## Calculated substitution energy and distance to the site's neighbours of tantalum-doped crystals that contain arsenic

Here 6 tantalum-doped crystals that contain arsenic are set out with their substitution energy and distance to the site's neighbours. None of these figures is measured: each was computed with r2SCAN in the unnamed plane-wave code.

\begin{tabular}{lrrrr}
\hline
crystal & crystal structure & defect & substitution energy (eV) & mean distance to neighbours (Å) \\
\hline
Ti4Co4SbAs3 & P-43m & Ta-doped, cell of 24 atoms & 1.672 & 2.45 \\
ZrHfSbAs & P6\_3mc & Ta-doped, cell of 32 atoms & 2.162 & 2.77 \\
Hf4BiAsP2 & P-6m2 & Ta-doped, cell of 32 atoms & 1.347 & 2.48 \\
ZrPd7As2 & I4/mmm & Ta-doped, cell of 50 atoms & 1.842 & 2.79 \\
MgGeAs2 & I-42d & Ta-doped, cell of 32 atoms & 0.678 & 2.48 \\
ThSc3As4 & Pm-3m & Ta-doped, cell of 32 atoms & 1.718 & 2.67 \\
\hline
\end{tabular}

The distance to the site's neighbours and the substitution energy broadly rise together: the crystals with a larger distance to the site's neighbours are, for the most part, those with a higher substitution energy. Compare Ta-doped MgGeAs2 with Ta-doped Ti4Co4SbAs3. The distance to the site's neighbours of Ta-doped MgGeAs2 is larger (2.48 Å against 2.45 Å), while its substitution energy is lower (0.678 eV against 1.672 eV). We treat the defects as neutral and quote their energies for exchange of atoms with the pure elements.